Computed outward shift of the neighbours and maximum shift of a host atom of point defects in crystals that contain aluminium

Each row is one of 9 point defects in crystals that contain aluminium. The columns hold the outward shift of the neighbours and maximum shift of a host atom. We calculated them in SevenNet 0.13.0 with SevenNet-l3i5.

```
crystal	crystal structure	defect	mean outward shift of neighbours (Å)	max. shift of a host atom (Å)
Al5As3P2	R3m	As vacancy (site 3 of 3), cell of 39 atoms	-0.346	0.60
Al5GaP6	P31m	P vacancy (site 1 of 3), cell of 35 atoms	0.140	0.29
GaAlP2	R3m	P vacancy (next to 3 Al and 1 Ga), cell of 27 atoms	-0.197	0.26
AlGaInAs3	P3m1	As-on-Ga antisite, cell of 24 atoms	0.048	0.09
Al6Cu	C2/m	Al vacancy (next to 11 Al and 1 Cu), cell of 27 atoms	-0.041	0.31
Al2In2AsP3	Pm	Al-on-In antisite (next to 1 As and 3 P), cell of 32 atoms	-0.146	0.15
ScAl2	cubic Laves	Al vacancy, cell of 23 atoms	-0.094	0.11
AlGa2As3	I-4m2	Ga-on-Al antisite, cell of 54 atoms	0.008	0.01
Al2In4Sb3As3	Cm	Sb-on-Al antisite (next to 3 As and 1 Sb), cell of 24 atoms	0.166	0.36
```

Of all crystals here, the As vacancy in Al5As3P2 has the largest maximum shift of a host atom: 0.60 Å. The Ga-on-Al antisite in AlGa2As3 has the smallest maximum shift of a host atom: 0.01 Å. The maximum shift of a host atom and the outward shift of the neighbours do not follow each other in any clear way in this set.